For 14 point defects in crystals that contain magnesium, the outward shift of the neighbours, maximum shift of a host atom and maximum gap near the Fermi level listed here were obtained from calculations with PBE, carried out in VASP 6.6.1.

| crystal | crystal structure | defect | mean outward shift of neighbours (Å) | max. shift of a host atom (Å) | max. gap near the Fermi level (eV) |
|---|---|---|---|---|---|
| MgZnH4O4 | – | O vacancy (2-fold site), sheet, cell of 19 atoms | -0.98 | 1.02 | 2.48 |
| MgCd4Se5 | R3m | Se vacancy (site 3 of 5), cell of 29 atoms | -0.32 | 0.68 | 1.03 |
| MgCdTe2 | R3m | Te vacancy (next to 3 Cd and 1 Mg), cell of 27 atoms | -0.13 | 0.92 | 1.39 |
| MgZnO2 | R-3m | Mg-on-Zn antisite, cell of 28 atoms | -0.03 | 0.03 | 2.54 |
| Mg2Zr3O8 | P6_3mc | O vacancy (next to 1 Mg and 3 Zr), cell of 25 atoms | -0.03 | 0.16 | 1.93 |
| Mg6SbAs3 | Cm | Mg vacancy (site 1 of 6), cell of 29 atoms | 0.02 | 0.23 | 0.60 |
| MgZn2O3 | P3m1 | Zn-on-Mg antisite (site 2 of 2), cell of 36 atoms | 0.02 | 0.05 | 1.12 |
| MgCd5Se3S3 | P3m1 | Se-on-Cd antisite (site 4 of 5), cell of 36 atoms | 0.03 | 0.23 | 0.44 |
| Mg4SiSnO8 | P2/m | Si-on-Mg antisite (6-fold site), cell of 28 atoms | 0.06 | 0.52 | 2.19 |
| Mg2GeSnO6 | R3 | Sn-on-Ge antisite, cell of 40 atoms | 0.12 | 0.16 | 2.97 |
| MgBe3O4 | Cm | Mg-on-Be antisite (site 3 of 3), cell of 32 atoms | 0.18 | 0.22 | 5.45 |
| SrMg2Sb2 | P-3m1 | Sr-on-Mg antisite, cell of 30 atoms | 0.20 | 0.22 | 1.03 |
| MgV2O6 | C2/m | O vacancy (3-fold site), cell of 26 atoms | 0.22 | 0.28 | 2.19 |
| MgZn4O5 | R3m | Zn vacancy (site 1 of 4), cell of 29 atoms | 0.24 | 0.26 | 1.06 |

For the crystals listed, knowledge of the maximum gap near the Fermi level gives little indication of the maximum shift of a host atom. At the upper end of the range in maximum gap near the Fermi level stands the Mg-on-Be antisite in MgBe3O4, with 5.45 eV. At the lower end stands the Se-on-Cd antisite in MgCd5Se3S3, with 0.44 eV.